### Volume per atom, formation energy and band gap on the k-point mesh of crystals of space group Pc

For 14 crystals of space group Pc, the table gives the volume per atom, formation energy and band gap on the k-point mesh as calculated with PBE+U using VASP. Gaps under 0.1 eV are given as zero.

| crystal | volume per atom (Å³) | formation energy (eV/atom) | gap on the k-point mesh (eV) |
|---|---|---|---|
| Cs2K4Mn2O7 | 21.24 | −1.737 | 1.31 |
| MnCu2GeO4 | 14.17 | −1.456 | 0.62 |
| V2Ag3AuO6 | 13.81 | −1.310 | 1.14 |
| CoAg2SiO4 | 13.49 | −1.648 | 0.48 |
| VMoSb2O8 | 12.99 | −1.913 | 1.37 |
| NaMn4AgO8 | 12.94 | −1.775 | 0.58 |
| LaNbMn2O6 | 12.84 | −2.862 | 2.03 |
| MnCu2SiO4 | 12.80 | −1.847 | 0.76 |
| MnAlW2O8 | 11.22 | −2.395 | 1.98 |
| Li2AlFeO4 | 10.95 | −2.512 | 3.08 |
| V2MnCdO6 | 10.86 | −2.150 | 1.21 |
| Fe3NiO6 | 10.31 | −1.502 | 0.13 |
| Co3RhO6 | 10.08 | −1.235 | 0.00 |
| Cr3CoO6 | 9.87 | −2.070 | 1.76 |

Crystals with a higher formation energy tend to have a smaller band gap on the k-point mesh, though not in every case. V2Ag3AuO6 runs against this: its formation energy is higher than that of CoAg2SiO4 (−1.310 eV/atom against −1.648 eV/atom), yet its band gap on the k-point mesh is larger (1.14 eV against 0.48 eV). At −1.235 eV/atom, the formation energy of Co3RhO6 is the highest in the table. That of LaNbMn2O6, at −2.862 eV/atom, is the lowest.

Whether each of these crystals can be made is not settled by such calculations. Some of them exist only on paper.